This entry records density, volume per atom and density of states near the Fermi level of 14 crystals that contain hafnium. The values were calculated with rev-vdW-DF2, using VASP.

```
crystal,structure,density (g/cm³),volume per atom (Å³),DOS within 0.2 eV of the Fermi level (states/eV per atom)
HfTi3Si4,Pm,5.9,15.4,0.30
Hf2Si3C5,R3m,6.6,12.5,0.27
ZrHf2Te2Se4,P3m1,7.1,26.5,0.22
HfTeS,P3m1,7.2,26.0,0.30
HfTeS,P-3m1,7.2,25.9,0.36
HfTaSnSe6,P3m1,7.2,24.3,0.29
Hf2TeSe2S,P3m1,7.4,25.2,0.35
HfCu2SnO4,Cm,7.4,13.6,0.19
Hf2Te2SeS,P3m1,7.5,26.7,0.20
Hf2TiTe6,P-3m1,7.5,28.6,0.39
HfSi2,Cmcm,8.0,16.3,0.25
Hf3GeSn2,P-6m2,10.2,22.9,0.45
HfNbN2,P4/mmm,11.1,11.2,0.44
Hf4CN2,I-4m2,13.3,13.5,0.58
```

The largest volume per atom was found for Hf2TiTe6, at 28.6 Å³. The smallest volume per atom was that of HfNbN2, at 11.2 Å³. No clear relation between volume per atom and density of states near the Fermi level was found in this table. With a volume per atom of 13.6 Å³, HfCu2SnO4 was close to Hf4CN2 at 13.5 Å³. In density of states near the Fermi level, however, the two stood apart, at 0.19 states/eV per atom and 0.58 states/eV per atom. The 6 crystals that contain tellurium had a mean volume per atom of 26.5 Å³, the others one of 16.2 Å³. These results say nothing about whether each crystal can be made. Some of them exist only on paper.